Crystals of space group C2/m: computed formation energy, volume per atom and minimum optical phonon frequency

This entry collects formation energy, volume per atom and minimum optical phonon frequency of 13 crystals of space group C2/m, each obtained with PBEsol in the unnamed code.

<table>
<tr><th>crystal</th><th>formation energy (eV/atom)</th><th>volume per atom (Å³)</th><th>min. optical phonon at Γ (cm⁻¹)</th></tr>
<tr><td>Sc4AlN5</td><td>-1.862</td><td>10.621</td><td>205</td></tr>
<tr><td>Sc5AlN6</td><td>-1.894</td><td>10.717</td><td>178</td></tr>
<tr><td>ZrTi5N6</td><td>-1.894</td><td>9.752</td><td>166</td></tr>
<tr><td>Zr2V2ReW</td><td>-0.239</td><td>16.784</td><td>145</td></tr>
<tr><td>SrScC4</td><td>-0.007</td><td>13.931</td><td>130</td></tr>
<tr><td>Zr8C3N5</td><td>-1.600</td><td>12.154</td><td>126</td></tr>
<tr><td>Al2PtRh</td><td>-0.761</td><td>14.244</td><td>115</td></tr>
<tr><td>Ta2WC3</td><td>-0.398</td><td>10.694</td><td>68</td></tr>
<tr><td>CdPb5S6</td><td>-0.551</td><td>24.703</td><td>48</td></tr>
<tr><td>Ba2YTaO6</td><td>-3.268</td><td>14.808</td><td>36</td></tr>
<tr><td>Cd2Ag3BiO6</td><td>-0.690</td><td>15.533</td><td>32</td></tr>
<tr><td>HfSe4C</td><td>-0.049</td><td>24.087</td><td>-114</td></tr>
<tr><td>Y2Si2Se7</td><td>-0.892</td><td>27.327</td><td>-122</td></tr>
</table>

Y2Si2Se7 has the largest volume per atom in the table (27.327 Å³), and ZrTi5N6 has the smallest volume per atom (9.752 Å³). As a rule, though not strictly, the minimum optical phonon frequency falls as the volume per atom rises in this table. Compare Zr2V2ReW with Ta2WC3: the volume per atom is 16.784 Å³ against 10.694 Å³, while the minimum optical phonon frequency is 145 cm⁻¹ against 68 cm⁻¹, so the minimum optical phonon frequency of Zr2V2ReW is higher despite its larger volume per atom. Averaged over the 4 crystals that contain nitrogen, the volume per atom is 10.811 Å³, compared with 18.012 Å³ for the rest.

Phonon frequencies below zero in this table are imaginary frequencies. Their presence means the structure is not stable in this form.